Table of maximum shift of a host atom and outward shift of the neighbours for point defects in crystals that contain calcium

For 13 point defects in crystals that contain calcium, the table lists maximum shift of a host atom and outward shift of the neighbours as calculated at the PET-OMat-S level in UPET.

| crystal | crystal structure | defect | max. shift of a host atom (Å) | mean outward shift of neighbours (Å) |
|---|---|---|---|---|
| CaMg4Hf | P-6m2 | Mg vacancy (site 2 of 3), cell of 35 atoms | 0.220 | -0.12 |
| Rb2CaSnCl6 | R3 | Cl vacancy (site 1 of 2), cell of 29 atoms | 0.888 | -0.13 |
| BaCaGe2O6 | P4/mmm | Ge vacancy, cell of 39 atoms | 0.299 | 0.19 |
| CaZn2P2 | P-3m1 | Ca-on-Zn antisite, cell of 30 atoms | 0.181 | 0.17 |
| CaFe2As2 | I4/mmm | As vacancy, cell of 24 atoms | 0.279 | -0.27 |
| CaRh2 | cubic Laves | Rh vacancy, cell of 23 atoms | 0.092 | 0.06 |
| CaS | rock salt | S vacancy, cell of 31 atoms | 0.016 | 0.01 |
| CaRu2Ge2 | I4/mmm | Ca-on-Ru antisite, cell of 25 atoms | 0.245 | 0.24 |
| CaZnO2 | P3m1 | Zn-on-Ca antisite (site 1 of 3), cell of 36 atoms | 0.245 | -0.18 |
| CaGe2 | R-3m | Ca vacancy, cell of 23 atoms | 0.085 | -0.01 |
| Ca3In2As4 | Pnnm | As vacancy (7-fold site), cell of 35 atoms | 0.332 | 0.03 |
| Ca4In4SbAs3 | R3m | Sb-on-Ca antisite (site 1 of 2), cell of 24 atoms | 0.231 | 0.01 |
| CaF2 | fluorite | Ca vacancy, cell of 23 atoms | 0.165 | 0.16 |

I find the largest value of outward shift of the neighbours for the Ca-on-Ru antisite in CaRu2Ge2, 0.24 Å, and the smallest for the As vacancy in CaFe2As2, -0.27 Å. Sorting by outward shift of the neighbours does not bring the maximum shift of a host atom into any clear order. Among the 3 entries that contain germanium, the outward shift of the neighbours averages 0.14 Å. The remaining crystals average -0.03 Å.